Here we compare 7 germanium-doped crystals that contain sulfur. For each one the table gives the substitution energy and gap between filled and empty levels. The values come from HSE06 calculations in the unnamed plane-wave code.

```
crystal    crystal structure                      defect  substitution energy (eV)  gap between filled and empty levels (eV)
Cu2ZnSnS4              I-42m  Ge-doped, cell of 32 atoms                      2.56                                       0.7
ZnCu2SiS4             Pmn2_1  Ge-doped, cell of 32 atoms                      0.97                                       2.4
CdAg2SiS4             Pmn2_1  Ge-doped, cell of 32 atoms                      1.02                                       2.1
CdCu2SiS4             Pmn2_1  Ge-doped, cell of 32 atoms                      0.99                                       2.2
In4CdP4S                 R3m  Ge-doped, cell of 40 atoms                      1.55                                       0.0
BeS              zinc blende  Ge-doped, cell of 54 atoms                      6.08                                       0.0
SiS2                   I-42d  Ge-doped, cell of 48 atoms                      0.98                                       4.1
```

Ge-doped ZnCu2SiS4 shows the lowest substitution energy, 0.97 eV. Ge-doped BeS shows the highest, 6.08 eV. The gap between filled and empty levels and the substitution energy tend to move in opposite directions. A larger gap between filled and empty levels usually goes with a lower substitution energy.

Ge-doped In4CdP4S has a gap between filled and empty levels of 0.0 eV and a substitution energy of 1.55 eV. Ge-doped Cu2ZnSnS4 has a larger gap between filled and empty levels, 0.7 eV. Its substitution energy, 2.56 eV, is nonetheless higher. This pair goes against the trend. Group the crystals. Those that contain silicon (4 of them) average 0.99 eV in substitution energy. The remaining ones average 3.40 eV. We treat the defects as neutral. The energies refer to atoms exchanged with the pure elements.